**Computed surface energy and mean nearest-neighbour distance of selected films with (100) faces**

The following table summarises the surface energy and mean nearest-neighbour distance of 12 films with (100) faces, each calculated with SevenNet-0 as implemented in SevenNet.

```json
[
  {"crystal": "FeCoNi(100)", "crystal structure": "I4mm", "film": "4.9 Å", "surface energy (J/m²)": 2.00, "mean nearest-neighbour distance (Å)": 2.41},
  {"crystal": "FeCoPt(100)", "crystal structure": "Imm2", "film": "3.9 Å", "surface energy (J/m²)": 2.24, "mean nearest-neighbour distance (Å)": 2.41},
  {"crystal": "CuBiSeO(100)", "crystal structure": "P4/nmm", "film": "9.7 Å", "surface energy (J/m²)": 0.37, "mean nearest-neighbour distance (Å)": 2.33},
  {"crystal": "AlIn2Sb3(100)", "crystal structure": "I-4m2", "film": "6.8 Å", "surface energy (J/m²)": 0.34, "mean nearest-neighbour distance (Å)": 2.76},
  {"crystal": "CrWSi4(100)", "crystal structure": "Cmmm", "film": "4.4 Å", "surface energy (J/m²)": 1.34, "mean nearest-neighbour distance (Å)": 2.49},
  {"crystal": "TiSi2(100)", "crystal structure": "Cmcm", "film": "8.9 Å", "surface energy (J/m²)": 1.51, "mean nearest-neighbour distance (Å)": 2.49},
  {"crystal": "Mg2SnO4(100)", "crystal structure": "Pbam", "film": "5.2 Å", "surface energy (J/m²)": 1.38, "mean nearest-neighbour distance (Å)": 1.98},
  {"crystal": "PtRuRe2Si2(100)", "crystal structure": "Pmn2_1", "film": "7.9 Å", "surface energy (J/m²)": 1.60, "mean nearest-neighbour distance (Å)": 2.43},
  {"crystal": "TiSnO4(100)", "crystal structure": "I-4m2", "film": "5.7 Å", "surface energy (J/m²)": 0.61, "mean nearest-neighbour distance (Å)": 1.94},
  {"crystal": "HfO2(100)", "crystal structure": "P4_2/nmc", "film": "7.2 Å", "surface energy (J/m²)": 0.97, "mean nearest-neighbour distance (Å)": 2.03},
  {"crystal": "Li3Al2GaO6(100)", "crystal structure": "C2/m", "film": "13.0 Å", "surface energy (J/m²)": 1.82, "mean nearest-neighbour distance (Å)": 1.92},
  {"crystal": "Nb2CN(100)", "crystal structure": "Imm2", "film": "4.5 Å", "surface energy (J/m²)": 2.01, "mean nearest-neighbour distance (Å)": 2.13}
]
```

The surface energy does not follow the mean nearest-neighbour distance in any obvious way here. The mean nearest-neighbour distance ranges from 1.92 Å for Li3Al2GaO6(100) to 2.76 Å for AlIn2Sb3(100).